Calculated longitudinal speed of sound, shear modulus and Debye temperature across crystals that contain carbon

Below are 9 crystals that contain carbon. For each one the table gives the longitudinal speed of sound, shear modulus and Debye temperature, as calculated with MACE-MPA-0 in MACE.

| crystal | structure | longitudinal speed of sound (km/s) | shear modulus (GPa) | elastic Debye temperature (K) |
|---|---|---|---|---|
| Ti2Nb2MoC5 | R-3m | 8.93 | 178 | 768.7 |
| TiTaMoC3 | P3m1 | 7.82 | 192 | 679.0 |
| YScC3N6 | Cm | 7.39 | 42 | 528.9 |
| HfV2CN2 | P3m1 | 7.01 | 133 | 594.9 |
| SiSn2C3 | Cmc2_1 | 6.51 | 75 | 488.3 |
| NbSiC2 | P-4m2 | 6.28 | 39 | 407.6 |
| Ta2Nb4C3 | C2/m | 6.15 | 99 | 432.0 |
| Si5Ge4C | R3m | 5.86 | 38 | 390.5 |
| Ta3RuC2 | P6_3/mmc | 5.42 | 124 | 417.7 |

There is a general tendency for the Debye temperature to be higher in crystals whose longitudinal speed of sound is higher. Counterexample: YScC3N6, longitudinal speed of sound 7.39 km/s, Debye temperature 528.9 K, against HfV2CN2, longitudinal speed of sound 7.01 km/s, Debye temperature 594.9 K. The longitudinal speed of sound is higher for YScC3N6, the Debye temperature lower. For Debye temperature, the extremes are Ti2Nb2MoC5 (768.7 K), with the highest value, and Si5Ge4C (390.5 K), with the lowest value. Calculations of this kind say nothing about whether all these crystals can be made. Some of them exist only as predictions.